**Computed mean nearest-neighbour distance and band gap of films with (110) faces that contain fluorine**

Here are 8 films with (110) faces that contain fluorine with their mean nearest-neighbour distance and band gap, calculated with PBEsol using VASP.

| crystal | crystal structure | film | mean nearest-neighbour distance (Å) | band gap (eV) |
|---|---|---|---|---|
| Sn2IF3(110) | Cmcm | 4.1 Å | 2.2888 | 2.75 |
| Cs2NiF6(110) | Fm-3m | 6.2 Å | 2.0596 | 1.71 |
| Cs2PtF6(110) | Fm-3m | 6.3 Å | 2.1890 | 2.75 |
| Rb2NiF6(110) | Fm-3m | 8.9 Å | 2.0332 | 1.39 |
| Cs2PdF6(110) | Fm-3m | 6.3 Å | 2.1639 | 2.32 |
| Na3Cu2F5(110) | I4/mmm | 7.1 Å | 2.0525 | 0.57 |
| Rb2SiF6(110) | Fm-3m | 5.9 Å | 1.9588 | 6.68 |
| MgF2(110) | rutile | 9.8 Å | 1.9490 | 5.83 |

Sn2IF3(110) has the largest mean nearest-neighbour distance in the table, at 2.2888 Å, and MgF2(110) the smallest, at 1.9490 Å. Between the band gap and the mean nearest-neighbour distance there is no clear connection in these results.